**Minimum direct gaps for crystals of space group P3m1**

The following 7 crystals of space group P3m1 are listed with their minimum direct gaps, as calculated in GPAW with rSCAN. The calculations use structures relaxed earlier with r2SCAN+D3(BJ). Mean atomic masses are taken from the formulas, not from the calculations.

```
crystal	minimum direct gap (eV)	mean atomic mass (u)
ScAlSe3	1.8	61.77
Ga7InSe7S	1.3	74.23
Mo2Se3S	1.2	76.81
Ga4In4Se7S	0.9	82.69
Ga3In5Se8	0.9	88.44
PtSeS	0.7	102.04
Ga3In5Te8	0.7	112.75
```

As a tendency, mean atomic mass is lower in crystals whose minimum direct gap is larger.